### Longitudinal speed of sound, Debye temperature, shear modulus and volume per atom of crystals of space group C2/m

For each of 9 crystals of space group C2/m, the following table gives the longitudinal speed of sound, Debye temperature, shear modulus and volume per atom as calculated with PBE in the unnamed code.

```
crystal       longitudinal speed of sound (km/s)  elastic Debye temperature (K)  shear modulus (GPa)  volume per atom (Å³)
LaInCu2O4                                  4.971                          284.9                   26                16.381
Ba2LaSbO6                                  5.083                          316.9                   37                16.510
Na2FeCoF6                                  4.785                          351.4                   22                12.095
NaLi3H8Cl4O4                               4.817                          383.4                   12                12.390
NaCuO2                                     5.073                          396.3                   30                12.205
NaMnO2                                     6.225                          542.7                   55                11.363
NaNiO2                                     6.472                          566.3                   64                10.243
HfTiMo2C4                                  7.713                          682.6                  188                10.828
TiNbV2O8                                   8.417                          683.3                   98                10.764
```

- Of all entries, NaNiO2 has the smallest volume per atom at 10.243 Å³, whereas Ba2LaSbO6 reaches 16.510 Å³, the largest volume per atom listed.
- Crystals with a larger volume per atom tend to have a lower Debye temperature.
- An exception is Ba2LaSbO6: its volume per atom (16.510 Å³) is larger than that of LaInCu2O4 (16.381 Å³), yet its Debye temperature, 316.9 K, is higher than that of LaInCu2O4 (284.9 K).

With PBE, the calculated volumes tend to be slightly too large, which makes the densities slightly too low.